# Point defects in crystals that contain silicon: defect formation energy, maximum shift of a host atom and outward shift of the neighbours

This table covers 11 point defects in crystals that contain silicon. Its columns give the defect formation energy, maximum shift of a host atom and outward shift of the neighbours. The numbers come from r2SCAN+rVV10 calculations run in the unnamed plane-wave code.

```
crystal      crystal structure                                                defect  defect formation energy (eV)  max. shift of a host atom (Å)  mean outward shift of neighbours (Å)
Si4Ge5Sn                 I-4m2            Ge vacancy (site 1 of 3), cell of 29 atoms                         1.468                           2.41                                 −0.64
Si4C                      C2/m      C-on-Si antisite (site 2 of 4), cell of 30 atoms                        −1.163                           0.39                                 −0.32
SiGe               zinc blende                          Ge vacancy, cell of 31 atoms                         4.148                           0.18                                 −0.18
Si3Ge2                    Imm2            Si vacancy (site 3 of 6), cell of 29 atoms                         3.548                           0.20                                 −0.15
SiGe2Sn                  P-4m2                   Ge-on-Sn antisite, cell of 32 atoms                        −0.135                           0.13                                 −0.13
Si6GeC5                   Pmm2             C vacancy (site 1 of 3), cell of 47 atoms                         3.724                           0.37                                 −0.08
Ti3Co3SiGe2                P-6                   Co-on-Ti antisite, cell of 27 atoms                         2.123                           0.15                                 −0.03
Th2SiGe                 Pmc2_1  Th vacancy (next to 4 Ge and 3 Si), cell of 31 atoms                         3.653                           0.21                                  0.02
YIr2Si2                 I4/mmm                   Si-on-Ir antisite, cell of 25 atoms                         2.736                           0.05                                  0.05
Si9Sn                      R3m     Sn-on-Si antisite (site 1 of 9), cell of 30 atoms                        −0.314                           0.22                                  0.17
SiC4                      R-3m             C vacancy (site 4 of 4), cell of 69 atoms                         4.084                           0.29                                  0.26
```

The defect formation energy does not rise or fall in any clear way with the outward shift of the neighbours. For these crystals, the two seem unrelated. The table contains 3 crystals that contain tin. For these, the mean defect formation energy comes to 0.340 eV. For all others it comes to 2.857 eV. Let us start with the defect formation energy. The Ge vacancy in SiGe has the highest defect formation energy in the table, at 4.148 eV. The C-on-Si antisite in Si4C has the lowest, at −1.163 eV. The defects are neutral. Their energies refer to exchanging atoms with the pure elements.